The table lists the density, shear modulus, maximum zone-centre phonon frequency without LO shift and Debye temperature of 19 crystals that contain tungsten, calculated with PET-OMat-S in UPET 0.3.1.

| crystal | density (g/cm³) | shear modulus (GPa) | max. phonon at Γ, no LO shift (cm⁻¹) | elastic Debye temperature (K) |
|---|---|---|---|---|
| PdWS4 (Imma) | 5.67 | 16 | 355.3 | 203 |
| WSiGe2O8 (C2) | 3.87 | 17 | 1036.4 | 261 |
| Hf2WGeO8 (P2) | 7.19 | 26 | 823.2 | 264 |
| Cu2PtW (P4/mmm) | 14.89 | 37 | 190.2 | 219 |
| In2WMoAs2 (C2/m) | 9.99 | 50 | 209.1 | 282 |
| MgCdW2O8 (P2) | 7.07 | 53 | 845.5 | 393 |
| TiCu4W (F-43m) | 10.14 | 62 | 361.4 | 349 |
| TiCuW (P4/nmm) | 11.05 | 80 | 279.6 | 364 |
| AlWN2 (P3m1) | 8.83 | 88 | 758.6 | 471 |
| TiV2WO8 (C2/m) | 5.73 | 91 | 869.0 | 594 |
| Co6W (I4/mmm) | 10.98 | 95 | 245.0 | 433 |
| WMo3 (P2/m) | 12.33 | 120 | 249.8 | 414 |
| TiWSi4 (F222) | 6.87 | 125 | 444.5 | 586 |
| Co3W (Cu3Au type) | 12.94 | 128 | 252.2 | 462 |
| RuWN (P4/nmm) | 14.21 | 139 | 680.6 | 460 |
| VW3Si7Ge (Cm) | 8.80 | 149 | 421.2 | 565 |
| ZrNbW2N4 (Pmm2) | 11.70 | 169 | 629.1 | 570 |
| FeWB8 (C2/m) | 6.78 | 190 | 887.3 | 870 |
| Zr2WMo3N6 (P3m1) | 9.46 | 192 | 833.7 | 673 |

Where the density is higher, the maximum zone-centre phonon frequency without LO shift is usually lower. Zr2WMo3N6 has a higher density than PdWS4 (9.46 g/cm³ against 5.67 g/cm³). Its maximum zone-centre phonon frequency without LO shift, at 833.7 cm⁻¹, is nevertheless higher than the 355.3 cm⁻¹ of PdWS4.

Crystals that contain oxygen, 4 in number, average 893.5 cm⁻¹ in maximum zone-centre phonon frequency without LO shift. The remaining ones average 453.2 cm⁻¹. At 1036.4 cm⁻¹, the maximum zone-centre phonon frequency without LO shift of WSiGe2O8 is the highest in the table. That of Cu2PtW, at 190.2 cm⁻¹, is the lowest.